Crystals of space group Cm: minimum direct gaps

Listed below are 14 crystals of space group Cm. Their minimum direct gaps were calculated in VASP 6.6.1 with B3LYP. Geometries come from a relaxation with r2SCAN. The mean atomic mass is not calculated but taken from the formula.

```
crystal         minimum direct gap (eV)  mean atomic mass (u)
Pb2TeS                            1.732                143.51
Hg2TeS                            0.576                140.21
Cd2TeS                            1.955                 96.12
Si2Sn3                            0.967                 82.46
Ga4SbAs3                          0.763                 78.18
Zn2TeS                            2.750                 72.60
Mg2TeS                            3.914                 52.07
Sc2HfGeO7                         6.699                 41.18
Zr2TiGeO8                         5.447                 35.91
ScGaN2                            2.450                 35.67
Sc3Al3In2N8                       3.523                 34.84
Y2Sc3Al3N8                        2.800                 31.61
Sc2AlGaO6                         4.854                 28.26
Mg3Sc2Al3InO12                    5.915                 26.22
```

Mostly, a crystal with a higher mean atomic mass has a smaller minimum direct gap. Sc2HfGeO7 and Y2Sc3Al3N8 go against this. Sc2HfGeO7 has the higher mean atomic mass (41.18 u against 31.61 u) but a larger minimum direct gap (6.699 eV against 2.800 eV).

The same holds for Mg2TeS against ScGaN2, where the mean atomic mass is higher for Mg2TeS (52.07 u against 35.67 u) while the minimum direct gap is larger (3.914 eV against 2.450 eV). For the 4 crystals that contain oxygen, the mean minimum direct gap is 5.729 eV, compared with 2.143 eV for the rest.